### Calculated minimum optical phonon frequencies for crystals of space group P3m1 that contain tin

Using the unnamed code with r2SCAN, we calculated the minimum optical phonon frequencies for 13 crystals of space group P3m1 that contain tin. The table shows what came out. The column with the mean atomic mass needs no calculation, since the formula fixes it.

| crystal | mean atomic mass (u) | min. optical phonon at Γ (cm⁻¹) |
|---|---|---|
| SiSn2 | 88.50 | 38.6 |
| Si4SnC5 | 29.11 | 105.9 |
| CdSnTeSe | 109.42 | 45.3 |
| SiGe4Sn3 | 84.34 | 32.1 |
| AgPdSnSb | 113.69 | 71.7 |
| InAuPdSn | 134.23 | 78.0 |
| Si3Ge9Sn4 | 75.80 | 29.5 |
| InAuPtSn | 156.40 | 68.2 |
| GeSnC4 | 39.90 | 89.3 |
| Ag2AuSn | 132.85 | 31.2 |
| GeSn2C | 80.52 | 51.8 |
| Cu2AuSn | 110.69 | 35.8 |
| Ge3Sn | 84.15 | 47.7 |

The mean atomic mass does not follow the minimum optical phonon frequency in any obvious direction for this set. Taking only the 3 crystals that contain carbon, we get a mean minimum optical phonon frequency of 82.3 cm⁻¹. The other crystals give 47.8 cm⁻¹.